# Crystals of space group Cm: calculated formation energy and volume per atom

The following data cover 9 crystals of space group Cm. For each crystal they give the formation energy and volume per atom, calculated with PET-OMAD-S in UPET 0.3.1.

| crystal | formation energy (eV/atom) | volume per atom (Å³) |
|---|---|---|
| Ge2SnSe3 | -0.3035 | 23.5 |
| Zn3CdTe2SeS | -0.5083 | 25.6 |
| Ga7InAs3P5 | -0.3368 | 21.7 |
| Mg6SbAs3 | -0.5385 | 22.2 |
| Ge4SnTe4Se | -0.1576 | 26.2 |
| MgSiGeSnN4 | -0.5060 | 12.6 |
| Ti4Al3Mo | -0.2432 | 15.8 |
| AlGa3As3P | -0.3613 | 22.1 |
| In2Ag2Bi | 0.0631 | 22.5 |

Within this table, the volume per atom and the formation energy show no evident correlation.